For 6 crystals with the bcc structure, the table gives the Fermi velocity, elastic constant C44 and lattice parameter a obtained from PW91 calculations in SIESTA.

| crystal | mean Fermi velocity (×10⁵ m/s) | C44 (GPa) | a (Å) |
|---|---|---|---|
| Mn | 2.57 | 130.2 | 2.7975 |
| Au | 14.02 | 78.6 | 3.3163 |
| Ag | 14.01 | 58.2 | 3.3052 |
| Li | 8.45 | 13.2 | 3.4149 |
| Nb | 5.50 | 10.8 | 3.3107 |
| In | 13.82 | 6.2 | 3.8366 |

Crystals with a higher elastic constant C44 mostly have a smaller lattice parameter a. An exception is Au against Ag: Au has the higher elastic constant C44 of the two (78.6 GPa against 58.2 GPa), yet its lattice parameter a of 3.3163 Å is larger than that of Ag (3.3052 Å). The elastic constant C44 ranges from 6.2 GPa for In to 130.2 GPa for Mn.